Computed distance to the site's neighbours and gap between filled and empty levels of phosphorus-doped crystals that contain nitrogen

Here are distance to the site's neighbours and gap between filled and empty levels for 13 phosphorus-doped crystals that contain nitrogen. The calculations used PBE and were carried out in VASP 6.6.1.

| crystal | crystal structure | defect | mean distance to neighbours (Å) | gap between filled and empty levels (eV) |
|---|---|---|---|---|
| NiN2O6 | Pa-3 | P-doped, cell of 36 atoms | 1.4862 | 1.45 |
| InAlN2 | Cm | P-doped, cell of 36 atoms | 2.3566 | 0.64 |
| Al4AsN3 | P-43m | P-doped, cell of 32 atoms | 2.3878 | 0.00 |
| InN | wurtzite | P-doped, cell of 36 atoms | 2.4609 | 0.00 |
| AlGa2N3 | P3m1 | P-doped, cell of 36 atoms | 2.2510 | 1.85 |
| Al2Ga3InN6 | Cm | P-doped, cell of 24 atoms | 2.2840 | 0.94 |
| Ga5InN6 | R3 | P-doped, cell of 24 atoms | 2.3060 | 0.97 |
| Ta3Al3N8 | R-3m | P-doped, cell of 28 atoms | 2.3150 | 0.29 |
| YN | rock salt | P-doped, cell of 32 atoms | 2.6153 | 0.05 |
| GaN | wurtzite | P-doped, cell of 36 atoms | 2.2283 | 1.31 |
| Ga2AsN | P3m1 | P-doped, cell of 32 atoms | 2.3123 | 0.00 |
| AlGa4InN6 | P3m1 | P-doped, cell of 48 atoms | 2.2086 | 0.76 |
| Al2GaN3 | P3m1 | P-doped, cell of 48 atoms | 2.1840 | 1.68 |

The 7 crystals that contain gallium have a mean gap between filled and empty levels of 1.07 eV. The others have a mean of 0.40 eV. Crystals with a larger gap between filled and empty levels mostly have a smaller distance to the site's neighbours. Compare P-doped InAlN2 with P-doped Ga2AsN. The gap between filled and empty levels of P-doped InAlN2, 0.64 eV, is larger than the 0.00 eV of P-doped Ga2AsN. The distance to the site's neighbours of P-doped InAlN2, 2.3566 Å, is larger than the 2.3123 Å of P-doped Ga2AsN. This goes against the tendency.